For 9 chromium-doped crystals, substitution energy, density of states near the Fermi level and maximum atomic spin moment were calculated with VASP at the rev-vdW-DF2 level, and the results are collected below.

<table>
<tr><th>crystal</th><th>crystal structure</th><th>defect</th><th>substitution energy (eV)</th><th>DOS within 0.4 eV of the Fermi level (states/eV per atom)</th><th>max. spin moment of an atom (μB)</th></tr>
<tr><td>NbSnS4</td><td>P3m1</td><td>Cr-doped, cell of 24 atoms</td><td>1.41</td><td>0.3</td><td>2.65</td></tr>
<tr><td>HfVS4</td><td>P-3m1</td><td>Cr-doped, cell of 24 atoms</td><td>0.86</td><td>0.4</td><td>2.56</td></tr>
<tr><td>NiTe2</td><td>C2/m</td><td>Cr-doped, −0.75% biaxial strain in the (10-10) plane, cell of 24 atoms</td><td>0.71</td><td>0.5</td><td>2.70</td></tr>
<tr><td>ZrTaTe4</td><td>P-3m1</td><td>Cr-doped, cell of 24 atoms</td><td>0.46</td><td>0.5</td><td>2.72</td></tr>
<tr><td>PtSe2</td><td>CdI2 type</td><td>Cr-doped, cell of 27 atoms</td><td>-0.10</td><td>0.3</td><td>2.73</td></tr>
<tr><td>TaPtSe4</td><td>P-3m1</td><td>Cr-doped, cell of 24 atoms</td><td>-0.15</td><td>0.5</td><td>2.69</td></tr>
<tr><td>Pt3Se5S</td><td>P3m1</td><td>Cr-doped, cell of 36 atoms</td><td>-0.36</td><td>0.2</td><td>2.81</td></tr>
<tr><td>PtSnSe4</td><td>P-3m1</td><td>Cr-doped, cell of 24 atoms</td><td>-0.46</td><td>0.2</td><td>2.69</td></tr>
<tr><td>FeI2</td><td>CdI2 type</td><td>Cr-doped, cell of 24 atoms</td><td>-0.48</td><td>1.0</td><td>3.33</td></tr>
</table>

Looking across the table, maximum atomic spin moment tends to fall as substitution energy rises, although the trend is not strict. The trend does not hold for Cr-doped PtSe2 and Cr-doped PtSnSe4. Although Cr-doped PtSe2 has the higher substitution energy (-0.10 eV against -0.46 eV), its maximum atomic spin moment is larger: 2.73 μB against 2.69 μB. In the comparison of Cr-doped ZrTaTe4 with Cr-doped TaPtSe4, we found a further exception. Here Cr-doped ZrTaTe4 has the higher substitution energy (0.46 eV versus -0.15 eV for Cr-doped TaPtSe4), and still its maximum atomic spin moment is larger (2.72 μB versus 2.69 μB). The defects are neutral, and their energies are for atoms exchanged with the pure elements.